The following table gives the calculated volume per atom, density and minimum direct gap of 9 crystals that contain zinc. The calculations were carried out with PBEsol in the unnamed plane-wave code. The mean atomic mass given in the table is not a result of the calculations but follows directly from the formula.

| crystal | structure | volume per atom (Å³) | density (g/cm³) | mean atomic mass (u) | minimum direct gap (eV) |
|---|---|---|---|---|---|
| Li4MgZnSiGeO8 | Pm | 10.445 | 3.44 | 21.63 | 3.81 |
| MgZn2O3 | Imm2 | 11.801 | 4.76 | 33.84 | 1.41 |
| Mg3Zn2CdO6 | P31m | 12.478 | 4.57 | 34.34 | 1.28 |
| ZnF2 | rutile | 11.604 | 4.93 | 34.46 | 3.45 |
| ZnGeO2 | R-3m | 11.294 | 6.25 | 42.50 | 0.59 |
| ZnGa2S4 | I-42m | 20.262 | 3.90 | 47.58 | 1.93 |
| Zn3HgS4 | Pm | 20.602 | 5.29 | 65.62 | 1.09 |
| BaZnAsF | P4/nmm | 20.671 | 5.96 | 74.16 | 0.22 |
| ZnTe | P6_422 | 25.111 | 6.38 | 96.49 | 0.46 |

At one end of the range lies Li4MgZnSiGeO8, with a minimum direct gap of 3.81 eV, and at the other end lies BaZnAsF, with a minimum direct gap of 0.22 eV. In general, a larger minimum direct gap is accompanied by a lower density, although the relation is not strict. An exception is provided by ZnF2 and Mg3Zn2CdO6. The minimum direct gap is larger for ZnF2, at 3.45 eV compared with 1.28 eV, yet the density of ZnF2 is higher, at 4.93 g/cm³ compared with 4.57 g/cm³.

It should be kept in mind that these calculations say nothing about whether all of the crystals can be made. Some of them exist only on paper.